**Crystals of three elements and their calculated bulk modulus, density, minimum optical phonon frequency and shear modulus**

For this part of the work we calculated the bulk modulus, density, minimum optical phonon frequency and shear modulus of 19 crystals of three elements, using PET-MAD-S 1.6 as implemented in UPET 0.3.1, and the results are collected in the table below.

| crystal | bulk modulus (GPa) | density (g/cm³) | min. optical phonon at Γ (cm⁻¹) | shear modulus (GPa) |
|---|---|---|---|---|
| Nb6BiSb (Pm-3) | 148 | 9.772 | 89 | 81.52 |
| Ti2SiGe (P2_1/m) | 130 | 5.294 | 86 | 79.60 |
| Al2CuAg (Pmm2) | 99 | 6.244 | 83 | 41.70 |
| Mg2PCl (P3m1) | 54 | 2.223 | 95 | 21.25 |
| ZrHf3N4 (R-3m) | 222 | 12.044 | 90 | 130.48 |
| Al5AsP4 (R3m) | 77 | 2.641 | 64 | 45.97 |
| Ga2InSb3 (I-4m2) | 45 | 5.549 | 48 | 25.45 |
| HfTa3C4 (Pm-3m) | 252 | 14.043 | 91 | 151.39 |
| SnPb4Se5 (I4/mmm) | 48 | 7.640 | -66 | 22.77 |
| Si12Ge3Sn (R3m) | 80 | 3.261 | 41 | 48.59 |
| W2SiC (P-6m2) | 278 | 13.542 | 140 | 146.85 |
| TiNbGa6 (C2/m) | 99 | 7.480 | 77 | 73.06 |
| BSi2As (I-42d) | 107 | 3.629 | 156 | 76.38 |
| NaLi2F3 (P2/m) | 63 | 2.708 | -49 | 39.50 |
| Sc2PCl3 (P4/mmm) | 67 | 2.750 | 71 | 42.86 |
| ScInN2 (P4/nmm) | 192 | 6.528 | 118 | 122.29 |
| LaAg3B2 (P6/mmm) | 111 | 8.450 | 88 | 41.38 |
| Si3Ge4Pb (Pm) | 65 | 5.066 | 33 | 35.87 |
| WMo2N3 (P6_3/mmc) | 309 | 11.575 | 69 | 175.74 |

On the whole, crystals with a higher bulk modulus also tend to have a higher density, although the trend is not without exceptions. This tendency does not hold everywhere. BSi2As has a higher bulk modulus than SnPb4Se5 (107 GPa against 48 GPa), yet its density of 3.629 g/cm³ is lower than the 7.640 g/cm³ of SnPb4Se5. The highest density in the table belongs to HfTa3C4 (14.043 g/cm³), and the lowest to Mg2PCl (2.223 g/cm³). Taking the mean density separately, we obtain 2.538 g/cm³ for the 3 crystals that contain phosphorus and 7.677 g/cm³ for all others. For the phonon frequencies collected here, a negative number marks an imaginary frequency. When one appears, the structure in this form is not a stable one.